In this table you will find 10 crystals that contain copper. I computed their densities of states near the Fermi level with optB88-vdW, running SIESTA. The geometries used here come from an earlier relaxation with PBE, which is a different method. The mean atomic mass in the table is not a result of the calculations. It follows directly from the formula.

| crystal | structure | DOS within 0.2 eV of the Fermi level (states/eV per atom) | mean atomic mass (u) |
|---|---|---|---|
| LiScCu2O4 | P4/mmm | 0.20 | 30.4 |
| FeCu3Si4 | R3 | 0.44 | 44.9 |
| AlCu | P4/nmm | 0.36 | 45.3 |
| NiCu | P4/nmm | 1.10 | 61.1 |
| Ni3Cu3Sn2 | R-3m | 0.45 | 75.5 |
| Cu3HgC | Pm-3m | 0.29 | 80.6 |
| Cu3Pd3Sn2 | R-3m | 0.35 | 93.4 |
| Cu3Pt | P2/m | 0.38 | 96.4 |
| CuPd3Sn4 | P-3m1 | 0.40 | 107.2 |
| Cu2AgAuSn2 | I4mm | 0.34 | 111.6 |

Here mean atomic mass and density of states near the Fermi level do not follow each other in any obvious way.